**Point defects in crystals that contain selenium: change in volume per atom and distance to the site's neighbours**

The following table contains calculated values of the change in volume per atom and distance to the site's neighbours for 8 point defects in crystals that contain selenium. The calculations were carried out in UPET with PET-OMat-S.

```
crystal,crystal structure,defect,change in volume (%),mean distance to neighbours (Å)
Bi2SeO2,I4/mmm,"Ga-doped, cell of 25 atoms",-0.15,1.9164
Cd4Se3S,P-43m,"As-doped, cell of 32 atoms",0.96,2.6014
BaAl2Se2S2,Cccm,6.25% As,-0.01,2.4215
Mn3CdSe4,P3m1,"6.25% Bi, +2.4% biaxial strain in the (0001) plane",0.56,2.8009
Hg4SeS3,P-43m,"I-doped, cell of 32 atoms",2.94,3.1036
ZnIn2Se4,I-4,"10% Cd, +0.75% biaxial strain in the (001) plane",-0.05,2.6717
Li2Se,antifluorite,"6.25% Zn, +0.5% biaxial strain in the (110) plane",1.19,2.6175
MgCd2Te2Se,P3m1,"Br-doped, cell of 24 atoms",2.41,2.9995
```

As a rule, the crystals with the larger distance to the site's neighbours are also those with the larger change in volume per atom. Mn3CdSe4 with 6.25% Bi and Li2Se with 6.25% Zn run against this tendency. Although Mn3CdSe4 with 6.25% Bi has the larger distance to the site's neighbours (2.8009 Å, compared with 2.6175 Å for Li2Se with 6.25% Zn), its change in volume per atom of 0.56 % is smaller than the 1.19 % of Li2Se with 6.25% Zn. Another deviation is observed for ZnIn2Se4 with 10% Cd relative to As-doped Cd4Se3S. The distance to the site's neighbours of ZnIn2Se4 with 10% Cd is larger (2.6717 Å versus 2.6014 Å), whereas the change in volume per atom of ZnIn2Se4 with 10% Cd, at -0.05 %, is smaller than that of As-doped Cd4Se3S, at 0.96 %. Of the crystals listed, I-doped Hg4SeS3 has the largest distance to the site's neighbours, at 3.1036 Å, and Ga-doped Bi2SeO2 the smallest, at 1.9164 Å.